The values in the table are computed ones: the electron affinity, minimum direct gap and ionisation energy of 9 films with (10-10) faces that contain selenium, from HSE06@PBE runs in GPAW 26.7.0. The crystal structures were relaxed beforehand with PBEsol, a different method from the one used for these values.

| crystal | crystal structure | film | electron affinity (eV) | minimum direct gap (eV) | ionisation energy (eV) |
|---|---|---|---|---|---|
| Sn3Te2Se(10-10) | P-3m1 | 15.1 Å | 4.000 | 0.27 | 4.27 |
| CdSe(10-10) | wurtzite | 14.9 Å | 4.397 | 1.81 | 6.21 |
| Cd3Te2Se(10-10) | – | 12 Å, Se at the surface | 4.061 | 1.86 | 5.93 |
| Zn4TeSe3(10-10) | – | 14 Å, Te at the surface | 3.483 | 1.87 | 5.35 |
| Zn2CdSe3(10-10) | P6_3mc | 10.6 Å | 3.898 | 2.25 | 6.14 |
| Zn3Te2Se(10-10) | – | 11 Å, Se at the surface | 3.498 | 2.42 | 5.92 |
| ZnSe(10-10) | – | 14 Å, Se at the surface | 3.651 | 2.66 | 6.31 |
| Zn2TeSe(10-10) | – | 7 Å, Se at the surface | 3.490 | 2.76 | 6.25 |
| MgSe(10-10) | wurtzite | 7.3 Å | 3.249 | 3.70 | 6.95 |

Sorted from the highest ionisation energy to the lowest ionisation energy, the list starts with MgSe(10-10) at 6.95 eV and ends with Sn3Te2Se(10-10) at 4.27 eV. A higher ionisation energy is usually found in the crystals with a larger minimum direct gap, although not in every case. Compare Zn3Te2Se(10-10) with CdSe(10-10). Although Zn3Te2Se(10-10) has a larger minimum direct gap (2.42 eV versus 1.81 eV), its ionisation energy is lower (5.92 eV versus 6.21 eV).